The table below lists Young's modulus and bulk modulus for 7 crystals of space group Pm that contain nitrogen, calculated with PET-MAD-S 1.6 in UPET 0.3.1.

| crystal | Young's modulus (GPa) | bulk modulus (GPa) |
|---|---|---|
| Al2Ga3InN6 | 266 | 188.2 |
| TiSi2Ge3N8 | 200 | 193.4 |
| Al2Ga4SbN5 | 193 | 133.1 |
| YAlGa2N4 | 181 | 166.1 |
| AlGaPN | 164 | 115.1 |
| Al3Ga3As5N | 112 | 75.5 |
| GaAs2N3 | 72 | 47.9 |

Of all entries, TiSi2Ge3N8 has the highest bulk modulus (193.4 GPa) and GaAs2N3 the lowest (47.9 GPa). The data show that a higher bulk modulus is usually found alongside a higher Young's modulus. Compared with TiSi2Ge3N8, Al2Ga3InN6 has a higher Young's modulus, 266 GPa against 200 GPa. Its bulk modulus, however, is lower: 188.2 GPa against 193.4 GPa.